## Films with (001) faces and their minimum direct gap, electron affinity and ionisation energy

The following table contains calculated minimum direct gap, electron affinity and ionisation energy for 14 films with (001) faces. All calculations used HSE06 and were run in VASP. The atomic positions and cell parameters used were those obtained from a previous PBEsol relaxation.

| crystal | crystal structure | film | minimum direct gap (eV) | electron affinity (eV) | ionisation energy (eV) |
|---|---|---|---|---|---|
| Os3Te2Se4(001) | – | 9 Å, Te at the surface | 0.791 | 4.24 | 5.0 |
| Sc2InN3(001) | – | 10 Å, Sc at the surface | 1.625 | 2.57 | 4.2 |
| Si(001) | diamond | 10.9 Å, H-capped | 1.852 | 3.57 | 5.4 |
| SnS2(001) | Fd-3m | 7.8 Å | 1.937 | 4.65 | 6.6 |
| CaTe(001) | rock salt | 12.6 Å | 2.522 | 2.62 | 5.1 |
| Mg5Zn3Hg2O10(001) | – | 11 Å, Hg at the surface | 2.785 | 3.18 | 4.0 |
| LiGaO2(001) | I4_1/amd | 4.3 Å | 2.960 | 4.29 | 6.9 |
| KSbO2(001) | C2/c | 6.9 Å | 2.961 | 2.28 | 5.2 |
| TiGe2O6(001) | C2 | 5.8 Å | 4.200 | 4.09 | 8.3 |
| TiGeO4(001) | P2_1/c | 4.9 Å | 4.308 | 4.06 | 8.3 |
| YNbO4(001) | P2/c | 13.1 Å | 5.108 | 3.34 | 8.3 |
| KCl(001) | – | 12 Å, K at the surface | 6.237 | 0.98 | 7.2 |
| KF(001) | rock salt | 16.0 Å | 6.727 | 0.82 | 7.5 |
| NaAsF6(001) | Fm-3m | 12.1 Å | 7.546 | 3.98 | 11.5 |

The values of ionisation energy span the interval between 4.0 eV, for Mg5Zn3Hg2O10(001), and 11.5 eV, for NaAsF6(001). In most cases, a crystal whose minimum direct gap is larger also has an ionisation energy that is higher. The trend does not hold for Mg5Zn3Hg2O10(001) and Si(001). The minimum direct gap is larger for Mg5Zn3Hg2O10(001) (2.785 eV) than for Si(001) (1.852 eV), but the ionisation energy of Mg5Zn3Hg2O10(001), 4.0 eV, is lower than the 5.4 eV of Si(001).